Below are calculated values of band gap and volume per atom for 15 crystals that contain strontium. The calculations used PBE+D3(BJ) in CP2K. Mean atomic masses are taken from the formulas.

| crystal | structure | mean atomic mass (u) | band gap (eV) | volume per atom (Å³) |
|---|---|---|---|---|
| Sr3SnO | Pm-3m | 80 | 0.000 | 26.9 |
| SrTe | rock salt | 108 | 1.766 | 36.1 |
| SrMgF4 | P4/mmm | 31 | 5.662 | 13.5 |
| SrO10 | P4/mcc | 23 | 0.000 | 13.0 |
| Ba2SrSn3O9 | P-3m1 | 57 | 0.281 | 14.5 |
| Sr2Bi | I4/mmm | 128 | 0.000 | 38.5 |
| CsSrCl3 | Cmcm | 65 | 5.344 | 34.2 |
| SrSnS3 | P6_3/mmc | 61 | 0.000 | 24.9 |
| SrSnNCl | R3m | 64 | 1.559 | 22.7 |
| SrClF | P4/nmm | 47 | 6.061 | 20.1 |
| SrCuO2 | Cmcm | 46 | 0.000 | 14.6 |
| SrGaIn | Pnma | 91 | 0.000 | 26.3 |
| Sr2SnSbP2 | P4mm | 80 | 0.000 | 28.3 |
| SrSnS3 | Pnma | 61 | 0.636 | 22.7 |
| Sr2SnBiP2 | P4mm | 94 | 0.000 | 29.2 |

A larger volume per atom usually goes with a higher mean atomic mass here. This is a tendency, not a strict rule. Compare CsSrCl3 with SrGaIn. The volume per atom of CsSrCl3 is larger, at 34.2 Å³ versus 26.3 Å³. Its mean atomic mass, at 65 u versus 91 u, is lower all the same.

Split the table into the 4 crystals that contain oxygen and the rest. The mean volume per atom is 17.2 Å³ for the first group and 27.0 Å³ for the second. Of all entries, Sr2Bi shows the largest volume per atom (38.5 Å³). The smallest volume per atom belongs to SrO10 (13.0 Å³).